**The band gap and elastic constant C44 of crystals of space group I-42m**

Here are 19 crystals of space group I-42m, each with its band gap and elastic constant C44. None of these numbers is measured. They come from PBEsol calculations that I ran in the unnamed plane-wave code. These calculations do not show which of the crystals can be made in practice. Some of them exist only on paper.

| crystal | band gap (eV) | C44 (GPa) |
|---|---|---|
| LiMg2InS4 | 2.652 | 26 |
| CdAg2GeTe4 | 0.000 | 20 |
| TaCu3S4 | 0.559 | 22 |
| ZnCu2GeTe4 | 0.000 | 33 |
| Li2CdSiTe4 | 1.275 | 10 |
| BaNa2SiSe4 | 2.175 | 12 |
| Ag2HgGeSe4 | 0.000 | 21 |
| Cu2HgSiS4 | 0.498 | 40 |
| Ga4SbAsP2 | 0.548 | 54 |
| CdAu2GeTe4 | 0.000 | 22 |
| MgCd2HgS4 | 1.124 | 26 |
| Mg2ZnHgTe4 | 1.013 | 19 |
| In4SbAsP2 | 0.000 | 35 |
| Al4SbAsP2 | 0.816 | 50 |
| Be2GaCuS4 | 2.088 | 66 |
| Zn2AlCuS4 | 1.699 | 49 |
| NaZn2AlTe4 | 1.229 | 13 |
| HfCo4Ge6 | 0.000 | 74 |
| Ag2HgSiTe4 | 0.000 | 21 |

The band gap decreases step by step as one element moves down its group: Al4SbAsP2 0.816 eV, Ga4SbAsP2 0.548 eV, In4SbAsP2 0.000 eV. Knowing the elastic constant C44 of a crystal in this table does not help much in guessing its band gap. On average, the band gap is 0.000 eV for the 5 crystals that contain germanium and 1.120 eV for the rest.